### The minimum optical phonon frequency, formation energy and maximum zone-centre phonon frequency without LO shift of crystals of space group P4/nmm, calculated

Listed below are 12 crystals of space group P4/nmm with their minimum optical phonon frequency, formation energy and maximum zone-centre phonon frequency without LO shift. All values were calculated with SevenNet-l3i5, using SevenNet.

| crystal | min. optical phonon at Γ (cm⁻¹) | formation energy (eV/atom) | max. phonon at Γ, no LO shift (cm⁻¹) |
|---|---|---|---|
| CsHfSb | 29.90 | -0.3910 | 166.6 |
| SrAu2As2 | -36.39 | -0.4966 | 183.9 |
| TiPdGe | 60.04 | -0.5028 | 248.7 |
| TiCu | 153.59 | -0.1653 | 288.0 |
| ZrAuSiAs | -61.55 | -0.5043 | 298.2 |
| AlFe2Co4Si | -75.38 | -0.4103 | 314.2 |
| AuPbOF | -228.99 | -0.8361 | 339.9 |
| InBiTeO | -51.06 | -0.5397 | 361.6 |
| LiPbOF | -94.62 | -1.6916 | 551.7 |
| HgHF | -895.10 | -0.4235 | 634.2 |
| NbCrC | -131.29 | -0.3435 | 691.6 |
| ZrVC2 | -214.99 | -0.5015 | 806.4 |

TiCu has the highest minimum optical phonon frequency in the table, at 153.59 cm⁻¹, and HgHF the lowest, at -895.10 cm⁻¹. A higher minimum optical phonon frequency tends to go with a lower maximum zone-centre phonon frequency without LO shift, though not in every case.

TiCu and CsHfSb are an exception. The minimum optical phonon frequency of TiCu, 153.59 cm⁻¹, exceeds that of CsHfSb, 29.90 cm⁻¹, yet the maximum zone-centre phonon frequency without LO shift of TiCu is higher: 288.0 cm⁻¹ against 166.6 cm⁻¹. Among the crystals, the 3 that contain fluorine average -406.24 cm⁻¹ in minimum optical phonon frequency. The others average -36.35 cm⁻¹.

A negative frequency here stands for an imaginary mode. Its presence means the structure is unstable as given.